The following table gives calculated values for the electron affinity, ionisation energy and minimum direct gap of 13 films with (110) faces. The calculations were carried out in VASP with r2SCAN+D3(BJ). Before these calculations were made, the structures were relaxed with r2SCAN.

```json
[
  {"crystal": "SnSeS(110)", "crystal structure": "Imma", "film": "10.6 Å", "electron affinity (eV)": 5.195, "ionisation energy (eV)": 6.0, "minimum direct gap (eV)": 0.85},
  {"crystal": "AlAs(110)", "crystal structure": "zinc blende", "film": "6.0 Å", "electron affinity (eV)": 4.968, "ionisation energy (eV)": 5.6, "minimum direct gap (eV)": 0.84},
  {"crystal": "InAs(110)", "crystal structure": "zinc blende", "film": "4.3 Å", "electron affinity (eV)": 3.465, "ionisation energy (eV)": 5.3, "minimum direct gap (eV)": 1.89},
  {"crystal": "Mg2Si(110)", "crystal structure": "antifluorite", "film": "4.5 Å", "electron affinity (eV)": 3.035, "ionisation energy (eV)": 3.9, "minimum direct gap (eV)": 0.85},
  {"crystal": "CuCl(110)", "crystal structure": "zinc blende", "film": "3.8 Å", "electron affinity (eV)": 3.023, "ionisation energy (eV)": 4.8, "minimum direct gap (eV)": 1.77},
  {"crystal": "AlN(110)", "crystal structure": "zinc blende", "film": "9.3 Å", "electron affinity (eV)": 2.687, "ionisation energy (eV)": 5.8, "minimum direct gap (eV)": 3.46},
  {"crystal": "Na3Sb(110)", "crystal structure": "Fm-3m", "film": "10.7 Å", "electron affinity (eV)": 2.682, "ionisation energy (eV)": 3.4, "minimum direct gap (eV)": 0.68},
  {"crystal": "CsTlICl(110)", "crystal structure": "P4mm", "film": "6.8 Å", "electron affinity (eV)": 1.308, "ionisation energy (eV)": 5.2, "minimum direct gap (eV)": 3.88},
  {"crystal": "Na3BrCl2(110)", "crystal structure": "I4/mmm", "film": "8.6 Å", "electron affinity (eV)": 1.274, "ionisation energy (eV)": 6.8, "minimum direct gap (eV)": 5.62},
  {"crystal": "Li2SiO3(110)", "crystal structure": "Cmc2_1", "film": "9.3 Å", "electron affinity (eV)": 1.037, "ionisation energy (eV)": 6.0, "minimum direct gap (eV)": 4.99},
  {"crystal": "NaH(110)", "crystal structure": "rock salt", "film": "11.9 Å", "electron affinity (eV)": 0.913, "ionisation energy (eV)": 4.3, "minimum direct gap (eV)": 4.15},
  {"crystal": "BaO2(110)", "crystal structure": "I4/mmm", "film": "16.0 Å", "electron affinity (eV)": 0.621, "ionisation energy (eV)": 3.3, "minimum direct gap (eV)": 2.72},
  {"crystal": "CsKF2(110)", "crystal structure": "P4/mmm", "film": "5.7 Å", "electron affinity (eV)": 0.352, "ionisation energy (eV)": 5.5, "minimum direct gap (eV)": 5.10}
]
```

Broadly speaking, the electron affinity decreases as the minimum direct gap increases in this set, so that a larger minimum direct gap generally means a smaller electron affinity. Not every crystal fits this picture. For InAs(110) the minimum direct gap is 1.89 eV, which is larger than the 0.68 eV of Na3Sb(110), but for Na3Sb(110) the electron affinity is 2.682 eV, and that of InAs(110), 3.465 eV, is larger.